## Crystals with the antifluorite structure and their calculated longitudinal speed of sound and elastic constant C12

For 14 crystals with the antifluorite structure, I computed the longitudinal speed of sound and elastic constant C12 with VASP at the LDA level, and the results are collected in the following table.

| crystal | longitudinal speed of sound (km/s) | C12 (GPa) |
|---|---|---|
| Mg2Ge | 6.1 | 25 |
| Mg2Pb | 3.7 | 28 |
| K2S | 4.4 | 16 |
| Zn2C | 6.3 | 78 |
| Mg2Sn | 4.8 | 30 |
| Li2O | 9.6 | 28 |
| Rb2Te | 2.6 | 11 |
| Na2Te | 3.5 | 16 |
| Mg2C | 9.2 | 4 |
| Li2Te | 3.9 | 19 |
| Li2Se | 5.0 | 21 |
| Cu2Se | 3.9 | 109 |
| Mg2Si | 7.7 | 28 |
| Na2S | 5.5 | 20 |

The longitudinal speed of sound is highest for Li2O and lowest for Rb2Te, with values of 9.6 km/s and 2.6 km/s. I find no clear connection between the elastic constant C12 and the longitudinal speed of sound of these crystals. Averaged over the 3 crystals that contain tellurium, the longitudinal speed of sound is 3.3 km/s. For the rest of the table, the mean is 6.0 km/s.